**Crystals of three elements compared by birefringence, mean nearest-neighbour distance, density and static permittivity**

This table holds 6 crystals of three elements. Each row gives the birefringence, mean nearest-neighbour distance, density and static permittivity, calculated with LDA+U in the unnamed code.

| crystal | structure | birefringence, extraordinary less ordinary index | mean nearest-neighbour distance (Å) | density (g/cm³) | static relative permittivity |
|---|---|---|---|---|---|
| LiYO2 | P6_3/mmc | -0.2387 | 1.875 | 3.690 | 19 |
| YCuO2 | P6_3/mmc | -0.0519 | 1.922 | 5.195 | 10 |
| Sr2TiO4 | I4/mmm | -0.0388 | 2.075 | 5.231 | 38 |
| SrTiO3 | cubic perovskite | 0.0000 | 2.092 | 5.278 | 117 |
| YAgO2 | P6_3/mmc | -0.0949 | 2.064 | 6.066 | 10 |
| YAuO2 | P6_3/mmc | -0.1670 | 2.049 | 8.404 | 12 |

The birefringence ranges from -0.2387 for LiYO2 to 0.0000 for SrTiO3. As a rule, a larger mean nearest-neighbour distance comes with a higher birefringence. The rule is a tendency, not a law.

An exception is YAgO2 against YCuO2. Its mean nearest-neighbour distance is larger (2.064 Å against 1.922 Å), yet its birefringence is lower (-0.0949 against -0.0519). The series YCuO2 -0.0519, YAgO2 -0.0949, YAuO2 -0.1670 changes one element down a group. The birefringence shrinks at every step.